### Crystals of space group P4/mmm: Poisson's ratio, elastic constant C33 and longitudinal speed of sound

The following table collects Poisson's ratio, elastic constant C33 and longitudinal speed of sound for 16 crystals of space group P4/mmm. These are calculated values, obtained with SevenNet-l3i5 using SevenNet 0.13.0. It should be kept in mind that these calculations say nothing about whether every crystal here can be made. Some are known only as calculated structures.

| crystal | Poisson's ratio | C33 (GPa) | longitudinal speed of sound (km/s) |
|---|---|---|---|
| LiZnCu2 | 0.3426 | 113 | 4.418 |
| Cu6PdSn | 0.3795 | 149 | 4.423 |
| GeSnS2 | 0.2981 | 134 | 4.548 |
| MnCrS2 | 0.2998 | 150 | 5.269 |
| TaAlPb2O6 | 0.2654 | 260 | 5.607 |
| MnFeCo6 | 0.3160 | 231 | 5.620 |
| AlNi5As | 0.3605 | 214 | 5.794 |
| ScVNi2 | 0.3862 | 244 | 5.858 |
| FeCoNi6 | 0.3157 | 260 | 5.958 |
| Ba3Ti2TaO9 | 0.2440 | 183 | 6.089 |
| TiCo2RuSi8 | 0.3907 | 200 | 6.308 |
| ScAlP2 | 0.3474 | 144 | 6.674 |
| BaCaZr2O6 | 0.2974 | 306 | 6.973 |
| ReW3O12 | 0.2827 | 604 | 7.457 |
| Sc2TiAlO6 | 0.3139 | 343 | 8.589 |
| NaYSi2O6 | 0.2621 | 305 | 8.948 |

There is a tendency in the table for the longitudinal speed of sound to be higher where the elastic constant C33 is higher. The tendency is not without exceptions. Compare TaAlPb2O6 with ScAlP2: the elastic constant C33 of TaAlPb2O6, 260 GPa, is higher than the 144 GPa of ScAlP2, and yet the longitudinal speed of sound of TaAlPb2O6, 5.607 km/s, is lower than that of ScAlP2, 6.674 km/s. A similar elastic constant C33 does not mean a similar longitudinal speed of sound. BaCaZr2O6 (306 GPa) and NaYSi2O6 (305 GPa) show this, with longitudinal speeds of sound of 6.973 km/s and 8.948 km/s.